## Electron affinity, ionisation energy and minimum direct gap in a set of films that contain gallium

The following table gives the electron affinity, ionisation energy and minimum direct gap for 8 films that contain gallium. The values are results of LAK calculations run in VASP. The geometries were not optimized with the present method. They had been relaxed with r2SCAN in advance.

| crystal | crystal structure | film | electron affinity (eV) | ionisation energy (eV) | minimum direct gap (eV) |
|---|---|---|---|---|---|
| GaIn2Sb3(010) | Imm2 | 20.3 Å | 4.002 | 4.585 | 0.6 |
| GaSb(10-10) | wurtzite | 14.9 Å | 3.839 | 4.551 | 0.9 |
| Al3GaInP5(11-20) | R3m | 5.9 Å | 4.819 | 5.822 | 1.0 |
| Al4GaSb5(100) | Imm2 | 8.7 Å | 3.880 | 4.989 | 1.1 |
| GaIn4As5(11-20) | R3m | 8.5 Å | 3.837 | 5.219 | 1.4 |
| Al2GaSb3(010) | Imm2 | 13.1 Å | 3.934 | 4.881 | 1.5 |
| Al2GaInN4(010) | Cm | 8.1 Å | 3.715 | 5.663 | 2.0 |
| AlGaIn3P5(11-20) | R3m | 8.1 Å | 3.818 | 5.756 | 2.2 |

Crystals with a larger minimum direct gap tend to have a smaller electron affinity, although the relation is not strict. Against this tendency, Al2GaSb3(010) has a larger minimum direct gap than GaSb(10-10) (1.5 eV and 0.9 eV) but a larger electron affinity (3.934 eV and 3.839 eV). Among the entries, AlGaIn3P5(11-20) has the largest minimum direct gap, at 2.2 eV, and GaIn2Sb3(010) has the smallest minimum direct gap, at 0.6 eV.